Calculated elastic constant C13 and minimum optical phonon frequency of crystals of space group P6_3/mmc

For 7 crystals of space group P6_3/mmc, the elastic constant C13 and minimum optical phonon frequency were calculated with PET-MAD-S 1.6 in UPET and are given in the table.

```
crystal  C13 (GPa)  min. optical phonon at Γ (cm⁻¹)
AlW3C2      188.97                             41.5
CdCuSi       63.00                             22.7
Zr3C2        56.38                            -27.3
Ti4SiC3     112.80                             74.8
BeInAs       18.87                            -28.8
ScInO3       94.84                             71.5
NaAuSe       14.31                             27.0
```

- The elastic constant C13 ranges from 14.31 GPa for NaAuSe to 188.97 GPa for AlW3C2.
- In general, the minimum optical phonon frequency is higher where the elastic constant C13 is higher.
- Zr3C2 has a higher elastic constant C13 than NaAuSe, 56.38 GPa against 14.31 GPa. Its minimum optical phonon frequency is nevertheless lower, -27.3 cm⁻¹ against 27.0 cm⁻¹.
- The 3 crystals that contain carbon have a mean elastic constant C13 of 119.38 GPa. The others have a mean elastic constant C13 of 47.76 GPa.

In the table of phonon frequencies, imaginary modes are listed as negative numbers. Such modes indicate that the structure is unstable in the given form.